## Calculated mean nearest-neighbour distance, effective electron mass and minimum direct gap of crystals of space group Amm2

Listed below are 9 crystals of space group Amm2 together with their mean nearest-neighbour distance, effective electron mass and minimum direct gap, as calculated in GPAW 26.7.0 at the PBE level.

```
crystal	mean nearest-neighbour distance (Å)	electron mass (mₑ)	minimum direct gap (eV)
SrTiO3	2.0651	0.7	2.51
Ba2CaHf3O9	2.2057	0.6	3.90
GeSiO3	1.7711	0.6	3.00
WMoO6	1.7870	0.5	1.63
Cd2SeSO8	1.6958	0.4	2.33
CaSn2PbO6	2.1061	0.3	2.25
Zn3CdS4	2.3813	0.2	1.56
Zn3CdSe4	2.5052	0.1	0.83
Zn3CdTe4	2.6932	0.1	0.83
```

Of the crystals in the table, 6 contain oxygen. Their effective electron mass averages 0.5 mₑ, against 0.1 mₑ for the others. There is a tendency, rather than a strict rule, for a larger minimum direct gap to accompany a larger effective electron mass. Compare Ba2CaHf3O9 with SrTiO3. The minimum direct gap is 3.90 eV for Ba2CaHf3O9 and 2.51 eV for SrTiO3, so Ba2CaHf3O9 has the larger minimum direct gap, but its effective electron mass is smaller: 0.6 mₑ against 0.7 mₑ.